## The maximum atomic spin moment and gap between filled and empty levels of point defects in crystals that contain antimony from calculation

I calculated the maximum atomic spin moment and gap between filled and empty levels of 6 point defects in crystals that contain antimony with HSE06@PBE, using GPAW 26.7.0, and collect the results in the table below. All calculations start from structures that I relaxed previously with r2SCAN.

```
crystal    crystal structure                             defect  max. spin moment of an atom (μB)  gap between filled and empty levels (eV)
SbAsO4                     –  Cl-doped, sheet, cell of 24 atoms                              0.21                                      1.61
Na3SbO4                 P2/c                            6.25% N                              0.29                                      2.47
PbSb2S3O3                 Cm         Ge-doped, cell of 27 atoms                              0.27                                      1.25
Ge3Sb2O9                   –  Al-doped, sheet, cell of 28 atoms                              0.16                                      1.06
K2TaSbO6              P4/mmm                            3.33% N                              0.27                                      1.71
NbSbO4                Pna2_1                             25% Sn                              0.26                                      1.03
```

The maximum atomic spin moment ranges from 0.16 μB for Al-doped Ge3Sb2O9 to 0.29 μB for Na3SbO4 with 6.25% N. As a rule, though not without exception, a crystal with a larger gap between filled and empty levels also has a larger maximum atomic spin moment here. An exception is Cl-doped SbAsO4: its gap between filled and empty levels of 1.61 eV is larger than that of Ge-doped PbSb2S3O3 (1.25 eV), but its maximum atomic spin moment is smaller, 0.21 μB compared with 0.27 μB.